Exciton binding energy and refractive index at 589 nm with excitons across crystals of two elements

The table lists exciton binding energy and refractive index at 589 nm with excitons for 10 crystals of two elements, calculated with HSE06+BSE in VASP. These calculations start from structures relaxed with r2SCAN. The mean atomic mass column comes from the chemical formula, not from the calculations.

| crystal | mean atomic mass (u) | binding energy of the lowest direct exciton (eV) | refractive index at 589 nm, with excitons |
|---|---|---|---|
| Li2O (antifluorite) | 10.0 | 0.968 | 1.8 |
| CaF2 (Pnnm) | 26.0 | 1.766 | 1.5 |
| CaF2 (rutile) | 26.0 | 1.767 | 1.5 |
| GeO2 (P4_12_12) | 34.9 | 0.854 | 1.8 |
| CaCl2 (rutile) | 37.0 | 1.227 | 1.8 |
| CaCl2 (Pbcn) | 37.0 | 1.228 | 1.8 |
| CaCl2 (fluorite) | 37.0 | 0.739 | 1.9 |
| BaO2 (I4/mmm) | 56.4 | 0.926 | 1.9 |
| Rb2O (antifluorite) | 62.3 | 0.616 | 2.2 |
| PbF2 (fluorite) | 81.7 | 0.818 | 2.0 |

- A higher refractive index at 589 nm with excitons generally goes with a smaller exciton binding energy, though not in every case.
- Compare BaO2 and GeO2: refractive index at 589 nm with excitons is 1.9 and 1.8, exciton binding energy is 0.926 eV and 0.854 eV. So BaO2 has the higher refractive index at 589 nm with excitons but the larger exciton binding energy.
- Exciton binding energy is largest for CaF2 (rutile), at 1.767 eV, and smallest for Rb2O, at 0.616 eV.